Point defects in crystals that contain oxygen: calculated maximum shift of a host atom and maximum gap near the Fermi level

For 12 point defects in crystals that contain oxygen, the maximum shift of a host atom and maximum gap near the Fermi level were calculated with r2SCAN+D3(BJ)-ATM, using the unnamed plane-wave code. The results are given in the table below.

```
crystal     crystal structure                                               defect  max. shift of a host atom (Å)  max. gap near the Fermi level (eV)
Sc2GaInO6                  Cm    Ga-on-Sc antisite (site 2 of 2), cell of 30 atoms                          0.302                                 3.6
LaYTa2O8                   C2                    La interstitial, cell of 25 atoms                          0.431                                 2.8
ZrO2                   P2_1/c                    Zr interstitial, cell of 25 atoms                          0.649                                 2.7
Mg2ZnO3                 P-3m1  O vacancy (next to 3 Mg and 3 Zn), cell of 23 atoms                          0.140                                 2.5
Al2Ga2SnO8               C2/m            O vacancy (site 3 of 4), cell of 38 atoms                          0.179                                 2.4
GeSnO4                   Cmmm                         Ge vacancy, cell of 23 atoms                          0.243                                 2.1
Zn3TeO6                    R3           Zn vacancy (site 3 of 3), cell of 39 atoms                          0.154                                 2.0
Zn2BiSbO6                 R-3                  Zn-on-Sb antisite, cell of 40 atoms                          0.247                                 2.0
AgCNO                    Cmcm                          N vacancy, cell of 31 atoms                          1.575                                 1.8
YBiTeO2                  I4mm                     Y interstitial, cell of 26 atoms                          2.155                                 1.6
Na6S5O                   P31m          Na vacancy (11-fold site), cell of 35 atoms                          0.610                                 1.3
Ga3InCu4O8               P2/m    In-on-Ga antisite (site 2 of 3), cell of 32 atoms                          0.146                                 1.1
```

The maximum shift of a host atom ranges from 0.140 Å for the O vacancy in Mg2ZnO3 to 2.155 Å for the Y interstitial in YBiTeO2. The maximum shift of a host atom and the maximum gap near the Fermi level show no clear relation in this table.